# Crystals that contain tin, Young's modulus, minimum optical phonon frequency and density from calculation

The Young's modulus, minimum optical phonon frequency and density of 16 crystals that contain tin were calculated with PBEsol in Quantum ESPRESSO 7.5 and are tabulated below.

\begin{tabular}{lrrrr}
\hline
crystal & structure & Young's modulus (GPa) & min. optical phonon at Γ (cm⁻¹) & density (g/cm³) \\
\hline
Si2GeSn & Pmm2 & 110 & 72 & 4.312 \\
Cs2SnF6 & Fm-3m & 15 & 36 & 4.346 \\
NaSnAs & P6\_3mc & 44 & 33 & 4.445 \\
CsRbSnF6 & P3m1 & 28 & 46 & 4.600 \\
Sc3SnC & Pm-3m & 208 & 146 & 4.908 \\
SnSiO4 & Pnc2 & 230 & 161 & 5.957 \\
SiGeSn2O8 & Cmmm & 298 & 120 & 6.232 \\
Sn3Te2S & P-3m1 & 76 & 11 & 6.302 \\
GeSnO4 & I4\_1md & 245 & 118 & 6.525 \\
SnO2 & Pa-3 & 273 & 95 & 7.488 \\
SnPbTe2 & R-3m & 73 & 35 & 7.512 \\
MgNi2Sn & Heusler & 140 & 130 & 7.656 \\
CuAgSn2 & P-3m1 & 81 & 98 & 8.376 \\
HfSnC2 & P-4m2 & 131 & 119 & 8.382 \\
CuAuSn & I4/mmm & 93 & 42 & 11.855 \\
Pt3Sn & Cu3Au type & 192 & 92 & 18.242 \\
\hline
\end{tabular}

- A higher Young's modulus tends to go with a higher minimum optical phonon frequency.
- The tendency does not hold for SnO2 and MgNi2Sn: the Young's modulus of SnO2 is higher (273 GPa against 140 GPa), while its minimum optical phonon frequency is lower (95 cm⁻¹ against 130 cm⁻¹).
- Among these crystals the minimum optical phonon frequency is highest for SnSiO4 (161 cm⁻¹) and lowest for Sn3Te2S (11 cm⁻¹).
- Crystals that contain oxygen, 4 in number, average a minimum optical phonon frequency of 124 cm⁻¹, the others 72 cm⁻¹.